The table below lists the volume per atom and formation energy of 10 crystals that contain boron, all calculated with PBE+D3(BJ) in VASP 6.6.1.

| crystal | structure | volume per atom (Å³) | formation energy (eV/atom) |
|---|---|---|---|
| InBP2 | P-3m1 | 17.544 | 0.00 |
| AlGaBAs3 | P6_3mc | 17.850 | 0.17 |
| AlB3P4 | Imm2 | 16.792 | 0.25 |
| In3B5Sb8 | P3m1 | 21.198 | 0.44 |
| Al2B4As3N3 | P3m1 | 17.573 | 0.18 |
| InB5N6 | R32 | 10.075 | -0.72 |
| BP | P-6m2 | 15.408 | 0.02 |
| InB2Sb3 | P-6m2 | 22.675 | 0.60 |
| Sc3B5Sb8 | P3m1 | 19.734 | 0.22 |
| AlBAs2 | P-3m1 | 17.441 | 0.20 |

The formation energy is highest for InB2Sb3 (0.60 eV/atom) and lowest for InB5N6 (-0.72 eV/atom). Crystals with a larger volume per atom tend, on the whole, to have a higher formation energy as well. Compare AlGaBAs3 with AlB3P4. The volume per atom of AlGaBAs3 is larger (17.850 Å³ against 16.792 Å³), while its formation energy is lower (0.17 eV/atom against 0.25 eV/atom). Of the crystals listed, 3 contain antimony. Their mean formation energy is 0.42 eV/atom, against 0.01 eV/atom for the others.